Calculated mean nearest-neighbour distance and band gap of crystals of space group R-3m that contain sulfur

Below are LAK values of mean nearest-neighbour distance and band gap for 14 crystals of space group R-3m that contain sulfur, all calculated with VASP.

\begin{tabular}{lrr}
\hline
crystal & mean nearest-neighbour distance (Å) & band gap (eV) \\
\hline
Cs2Al2SO3 & 2.2416 & 4.4 \\
Cs2Ga2SO3 & 2.3159 & 3.0 \\
GeSb2S4 & 2.5387 & 0.0 \\
CsPt2S3 & 2.5791 & 1.5 \\
MgCdS2 & 2.6650 & 2.2 \\
Sc2AsS & 2.7024 & 0.0 \\
ZnPbS2 & 2.7270 & 0.9 \\
NaYbS2 & 2.7584 & 3.1 \\
SrMgS2 & 2.7670 & 3.4 \\
NaYS2 & 2.8035 & 3.0 \\
CsLuS2 & 2.9300 & 2.7 \\
Ca2TeS & 2.9984 & 2.0 \\
RbLaS2 & 3.0592 & 3.1 \\
Sr2TeS & 3.1634 & 2.2 \\
\hline
\end{tabular}

For ZnPbS2 and NaYbS2, the mean nearest-neighbour distance is almost the same, 2.7270 Å and 2.7584 Å, whereas the band gap is clearly different, 0.9 eV and 3.1 eV. No clear trend connects mean nearest-neighbour distance with band gap in this set.